### Current results on band gap and surface energy for films that contain antimony

I have now computed band gap and surface energy for 11 films that contain antimony with PBE, running SIESTA, and the results are collected in the following table.

```
crystal            crystal structure    film  band gap (eV)  surface energy (J/m²)
CrSb(11-20)                NiAs type   4.0 Å            0.0                   0.75
InNi2Sb(100)                  Pmn2_1   3.8 Å            0.0                   0.99
LuZrSb(100)                   I4/mmm   4.3 Å            0.0                   1.41
GaInSbP(11-20)                  P3m1   6.4 Å            0.4                   0.28
NiSbS(001)                     P2_13   6.0 Å            0.0                   0.56
Ga2InSb3(010)                   Imm2  13.5 Å            0.6                   0.45
Ti2Sb(001)                    I4/mmm  14.8 Å            0.0                   0.97
CoSb2(001)                    P2_1/c   8.8 Å            0.0                   0.88
AlNi2Sb(110)                    Pmm2   4.8 Å            0.0                   0.71
Bi2Sb2Te3Se3(010)                 Cm   8.4 Å            1.0                   0.31
Sr4Sb2O(100)                  I4/mmm   7.5 Å            0.0                   0.88
```

As far as I can see, the surface energy tends to run against the band gap: where the band gap is larger, the surface energy is usually lower. The trend does not hold for Ga2InSb3(010) and GaInSbP(11-20). Although the band gap of Ga2InSb3(010) is larger (0.6 eV compared with 0.4 eV), its surface energy of 0.45 J/m² is higher than the 0.28 J/m² of GaInSbP(11-20). I find the highest surface energy for LuZrSb(100), at 1.41 J/m², and the lowest surface energy for GaInSbP(11-20), at 0.28 J/m².